# Films with (010) faces: minimum direct gap, electron affinity, surface energy and ionisation energy

We ran PBEsol calculations in VASP 6.6.1 for 13 films with (010) faces and report their minimum direct gap, electron affinity, surface energy and ionisation energy in the following table.

| crystal | crystal structure | film | minimum direct gap (eV) | electron affinity (eV) | surface energy (J/m²) | ionisation energy (eV) |
|---|---|---|---|---|---|---|
| GaAl3N4(010) | Cm | 7.8 Å | 2.45 | 3.29 | 2.3 | 5.746 |
| OsP2(010) | Pnnm | 17.7 Å | 0.66 | 4.93 | 2.2 | 5.488 |
| GaInN2(010) | Pmc2_1 | 5.8 Å | 0.96 | 4.31 | 1.5 | 5.256 |
| LaY3O6(010) | Cm | 5.5 Å | 2.53 | 1.43 | 1.4 | 3.939 |
| ScInN2(010) | Pmc2_1 | 6.1 Å | 1.70 | 4.09 | 1.3 | 5.319 |
| SiGeO4(010) | P2_1/c | 6.5 Å | 3.02 | 5.52 | 1.2 | 8.531 |
| Li5AlO4(010) | Pmmn | 9.6 Å | 3.28 | 1.63 | 1.0 | 4.904 |
| NaLiY2Se4(010) | C2/m | 6.1 Å | 1.16 | 3.28 | 0.9 | 4.440 |
| Zn2SeS(010) | Cm | 5.8 Å | 2.20 | 3.71 | 0.5 | 5.814 |
| Sr2CN2Cl2(010) | C2/m | 10.6 Å | 3.29 | 1.48 | 0.5 | 4.728 |
| ZnSb(010) | Pbca | 11.5 Å | 0.67 | 4.06 | 0.4 | 4.391 |
| PdPtSe4(010) | P2_1/c | 5.9 Å | 1.03 | 4.24 | 0.4 | 5.207 |
| MgZnCd2S4(010) | Cm | 4.0 Å | 2.78 | 3.56 | 0.4 | 6.339 |

We see no clear connection between the surface energy and the ionisation energy among these crystals.